Silicon-doped crystals that contain nitrogen: substitution energy, distance to the site's neighbours and density of states near the Fermi level

Listed below are 8 silicon-doped crystals that contain nitrogen. For each, the substitution energy, distance to the site's neighbours and density of states near the Fermi level were obtained by calculation with r2SCAN in VASP.

```
crystal    crystal structure                      defect  substitution energy (eV)  mean distance to neighbours (Å)  DOS within 0.4 eV of the Fermi level (states/eV per atom)
Hf2Ti2CN3             P4/mmm  Si-doped, cell of 32 atoms                     4.020                           2.3777                                                       0.37
Hf2TiCN2                P3m1  Si-doped, cell of 24 atoms                     3.989                           2.4094                                                       0.28
Zr2HfCN2               P-3m1  Si-doped, cell of 24 atoms                     3.935                           2.4552                                                       0.29
ZrTiCN                   R3m  Si-doped, cell of 28 atoms                     3.618                           2.4416                                                       0.31
TiMoCN                  P3m1  Si-doped, cell of 32 atoms                     2.305                           2.3858                                                       0.47
B3PN2                   P3m1  Si-doped, cell of 24 atoms                     1.469                           1.8992                                                       0.06
Ga3PN2                  P3m1  Si-doped, cell of 36 atoms                     0.014                           1.7643                                                       0.10
TaBiSN2                P-6m2  Si-doped, cell of 30 atoms                    −3.424                           1.7288                                                       0.10
```

The largest distance to the site's neighbours in the table belongs to Si-doped Zr2HfCN2, with 2.4552 Å, and the smallest to Si-doped TaBiSN2, with 1.7288 Å. A larger distance to the site's neighbours goes, as a rule, with a higher substitution energy. Of Si-doped ZrTiCN and Si-doped Hf2Ti2CN3, it is Si-doped ZrTiCN that has the larger distance to the site's neighbours (2.4416 Å, against 2.3777 Å for Si-doped Hf2Ti2CN3). Its substitution energy, however, is lower: 3.618 eV against 4.020 eV. The mean distance to the site's neighbours is 2.4139 Å over the 5 crystals that contain carbon and 1.7974 Å over the remaining ones. The energies listed are those of neutral defects, referred to the pure elements for the atoms added or removed.